# Films that contain silicon: work function and density of states near the Fermi level

The table below lists the work function and density of states near the Fermi level of 8 films that contain silicon, all calculated with vdW-DF-cx in VASP. These calculations start from structures that had already been relaxed with PBEsol.

| crystal | crystal structure | film | work function (eV) | DOS within 0.2 eV of the Fermi level (states/eV per atom) |
|---|---|---|---|---|
| LaSi(010) | Pnma | 7.9 Å | 3.0 | 0.77 |
| TiSi2(001) | Fddd | 8.5 Å | 3.8 | 0.73 |
| TaSi2(0001) | P6_222 | 6.6 Å | 4.4 | 0.85 |
| NiSi(001) | Pnma | 11.0 Å | 4.6 | 0.38 |
| MoSi2(001) | I4/mmm | 7.8 Å | 4.6 | 0.47 |
| TiMoSi2(010) | P2_1/m | 9.9 Å | 4.6 | 0.67 |
| CoPtSi2(010) | – | 12 Å, Pt at the surface | 4.9 | 0.31 |
| CoSi2(111) | fluorite | 15.3 Å | 5.2 | 0.47 |

The largest work function in the table belongs to CoSi2(111) (5.2 eV), and the smallest to LaSi(010) (3.0 eV). The work function and the density of states near the Fermi level broadly move in opposite directions here, with a larger work function typically paired with a lower density of states near the Fermi level. CoSi2(111) and NiSi(001) break the pattern: CoSi2(111) has the larger work function of the two (5.2 eV versus 4.6 eV), and still its density of states near the Fermi level (0.47 states/eV per atom) is higher than that of NiSi(001) (0.38 states/eV per atom).